### Table of change in volume per atom, distance to the site's neighbours and substitution energy for tin-doped crystals

All 7 tin-doped crystals in the table were run through UPET 0.3.1 with PET-MAD-S 1.6 to obtain their change in volume per atom, distance to the site's neighbours and substitution energy.

| crystal | crystal structure | defect | change in volume (%) | mean distance to neighbours (Å) | substitution energy (eV) |
|---|---|---|---|---|---|
| Nb6BiSb | Pm-3 | Sn-doped, cell of 32 atoms | 0.137 | 2.9795 | 0.5 |
| TiTaAl6 | Cmmm | Sn-doped, +1.5% biaxial strain in the (001) plane, cell of 32 atoms | 0.648 | 2.8733 | 1.1 |
| MgCuSi | P-62m | Sn-doped, cell of 27 atoms | 2.742 | 2.7514 | 0.1 |
| AlW2Si3 | P4mm | Sn-doped, cell of 24 atoms | 2.831 | 2.7484 | 1.9 |
| CoSi | P2_13 | Sn-doped, cell of 32 atoms | 3.131 | 2.6189 | 2.6 |
| Al2AsP | R3m | Sn-doped, cell of 28 atoms | 1.690 | 2.5600 | 1.3 |
| HfTi2N3 | P-3m1 | Sn-doped, cell of 24 atoms | 1.177 | 2.2062 | 5.7 |

Range of substitution energy: from 0.1 eV for Sn-doped MgCuSi up to 5.7 eV for Sn-doped HfTi2N3. Crystals with a higher substitution energy tend to have a smaller distance to the site's neighbours, though not in every case. Not every pair follows the tendency. The substitution energy of Sn-doped Nb6BiSb is higher than that of Sn-doped MgCuSi (0.5 eV versus 0.1 eV), while its distance to the site's neighbours of 2.9795 Å is larger than the 2.7514 Å of Sn-doped MgCuSi. These are neutral defects, with energies given for exchange of atoms with the pure elements.